## Data set: minimum direct gap, volume per atom and formation energy of crystals of space group P3m1

The table below collects the minimum direct gap, volume per atom and formation energy for 9 crystals of space group P3m1. Every value comes from an r2SCAN calculation carried out in GPAW.

```
crystal   minimum direct gap (eV)  volume per atom (Å³)  formation energy (eV/atom)
LaScAlN3                     0.90                 12.46                       -1.37
YScGaN3                      2.24                 11.74                       -1.37
MgPbS2                       1.87                 28.19                       -1.02
ScAlP2                       2.14                 23.29                       -0.90
Zn4Se3S                      2.00                 21.81                       -0.88
GaAlP2                       2.05                 20.59                       -0.62
YGaSb2                       0.61                 35.23                       -0.41
HgZnTe2                      0.48                 31.76                       -0.37
CsMgBiH6                     3.43                 19.88                        0.08
```

Among the crystals listed, the largest volume per atom belongs to YGaSb2 (35.23 Å³) and the smallest volume per atom to YScGaN3 (11.74 Å³). Across the table, crystals with a larger volume per atom tend to have a smaller minimum direct gap, although the trend is not strict.

An example that runs the other way is ScAlP2, whose volume per atom of 23.29 Å³ is larger than the 12.46 Å³ of LaScAlN3, while its minimum direct gap, 2.14 eV, is larger than the 0.90 eV found for LaScAlN3. Taken together, the 3 crystals in the table that contain scandium reach a mean volume per atom of 15.83 Å³, while the others average 26.24 Å³.